For 6 crystals with the rock-salt structure, the maximum zone-centre phonon frequency without LO shift and lattice parameter a were computed at the vdW-DF-C09 level in SIESTA and are listed here. The mean atomic mass needed no calculation beyond the formula.

```
crystal  max. phonon at Γ, no LO shift (cm⁻¹)  mean atomic mass (u)  a (Å)
GaBi                                      108                   139   5.95
MgO                                       392                    20   4.24
InN                                       281                    64   4.69
TiN                                       542                    31   4.22
NbN                                       404                    53   4.40
SnBi                                       77                   164   6.30
```

There was a general trend in the table for the lattice parameter a to be smaller when the maximum zone-centre phonon frequency without LO shift was higher. NbN and MgO went against the tendency. The maximum zone-centre phonon frequency without LO shift was higher for NbN (404 cm⁻¹) than for MgO (392 cm⁻¹), while the lattice parameter a of NbN (4.40 Å) was larger than that of MgO (4.24 Å). At the top of the range for lattice parameter a was SnBi with 6.30 Å. At the bottom was TiN with 4.22 Å.